Sheets that contain chromium, net spin moment per atom and work function

For 9 sheets that contain chromium I computed the net spin moment per atom and work function using r2SCAN as implemented in VASP. The values are collected below. The geometries come from an earlier relaxation with PBEsol.

| crystal | net moment per atom (μB) | work function (eV) |
|---|---|---|
| CrBiS4 | 0.4 | 6.55 |
| CrSbS4 | 0.5 | 6.53 |
| VCrCl6 | 0.6 | 6.25 |
| CrRuCl6 | 0.5 | 6.11 |
| TaCrS4 | 0.5 | 5.87 |
| CrAsS4 | 0.4 | 5.86 |
| CrTe2 | 0.8 | 5.43 |
| TaCrSe4 | 0.5 | 5.22 |
| TaCrTe4 | 0.5 | 4.61 |

There is no clear tendency linking the work function to the net spin moment per atom among these crystals.